For 17 crystals that contain sodium I calculated elastic constants C12 with MACE-MPA-0. The runs were done in MACE 0.3.16, and the results are in the table. Note on the mass column: it is determined by the formula and involves no calculation.

| crystal | structure | C12 (GPa) | mean atomic mass (u) |
|---|---|---|---|
| NaGa3 | Fm-3m | 38 | 58 |
| NaYBi | I4/mmm | 32 | 107 |
| BaNaCePO6 | F-43m | 83 | 43 |
| NaLiLu2O4 | I-4m2 | 118 | 55 |
| Na3SbO4 | P-43n | 20 | 32 |
| NaCaSb | P4/nmm | 5 | 62 |
| NaScTa2O6 | Fm-3m | 94 | 53 |
| Na3AgO2 | R-3c | 23 | 35 |
| Na2GaInS4 | I-4 | 25 | 45 |
| NaBi2 | cubic Laves | 28 | 147 |
| Na4PtO4 | I4/m | 18 | 39 |
| NaLiNbSbS6 | R3 | 36 | 44 |
| NaNb2BiO6 | P4mm | 107 | 51 |
| Na3TaH6O7 | R3 | 21 | 22 |
| Na2TaNbO6 | R-3 | 68 | 42 |
| NaCdAgSiS4 | I-4 | 40 | 50 |
| NaLiMn4S8 | F-43m | 49 | 36 |

Elastic constant C12 and mean atomic mass show no clear relation in this table. The highest elastic constant C12 in the table belongs to NaLiLu2O4 (118 GPa), the lowest to NaCaSb (5 GPa).